Below are the volume per atom, maximum atomic spin moment and density for 7 crystals that contain platinum. I computed every value with r2SCAN in VASP.

\begin{tabular}{lrrr}
\hline
crystal & volume per atom (Å³) & max. spin moment of an atom (μB) & density (g/cm³) \\
\hline
CoNi2Pt12 (I4/m) & 14.62 & 2.3 & 19.06 \\
CoPt4 (I4/m) & 14.70 & 2.2 & 18.96 \\
MnFePt6 (P4/mmm) & 14.85 & 4.1 & 17.91 \\
FePt (R-3m) & 13.99 & 3.1 & 14.90 \\
CoNiPdPt (P2/m) & 13.28 & 2.1 & 13.10 \\
Fe3Pt (Cu3Au type) & 13.11 & 3.1 & 11.48 \\
Fe4NiCu2Pt (Amm2) & 12.21 & 3.0 & 10.27 \\
\hline
\end{tabular}

Where the volume per atom is larger, the density is usually higher too. The rule is not strict. One exception is MnFePt6: its volume per atom is larger than that of CoNi2Pt12 (14.85 Å³ against 14.62 Å³), yet its density is lower (17.91 g/cm³ against 19.06 g/cm³).

Density is the mean atomic mass divided by the volume per atom. With mass in u and volume in Å³, I multiply by 1.6605 to get g/cm³. MnFePt6 has the largest volume per atom in the table (14.85 Å³), and Fe4NiCu2Pt has the smallest volume per atom (12.21 Å³).